Using UPET 0.3.1 and PET-MAD-S 1.6, we calculated the distance to the site's neighbours and change in volume per atom of 8 point defects in crystals that contain iridium, and the table that follows lists them for each crystal.

| crystal | crystal structure | defect | mean distance to neighbours (Å) | change in volume (%) |
|---|---|---|---|---|
| Hf2Ir | I4/mcm | 12.5% Ag | 2.8333 | 0.32 |
| PtIr3 | Pmmn | 25% Au | 2.7634 | 0.64 |
| Ir3Mo | P6_3/mmc | Pt-doped, cell of 24 atoms | 2.7502 | 0.30 |
| VIr3 | Cu3Au type | W-doped, cell of 32 atoms | 2.7169 | 0.64 |
| AlIr | CsCl type | 3.12% Ge | 2.5950 | 0.17 |
| Al3CuIr2Ru2 | I-4m2 | 8.33% Ge | 2.5632 | 0.09 |
| Al3Ir | P6_3/mmc | 16.7% Zn | 2.4663 | −0.36 |
| TiIr2RuO8 | Pmmm | F-doped, cell of 24 atoms | 2.0884 | 1.48 |

The distance to the site's neighbours is largest for Hf2Ir with 12.5% Ag, at 2.8333 Å, and smallest for F-doped TiIr2RuO8, at 2.0884 Å. Knowing the distance to the site's neighbours of a crystal here tells you little about its change in volume per atom, since the two show no clear connection.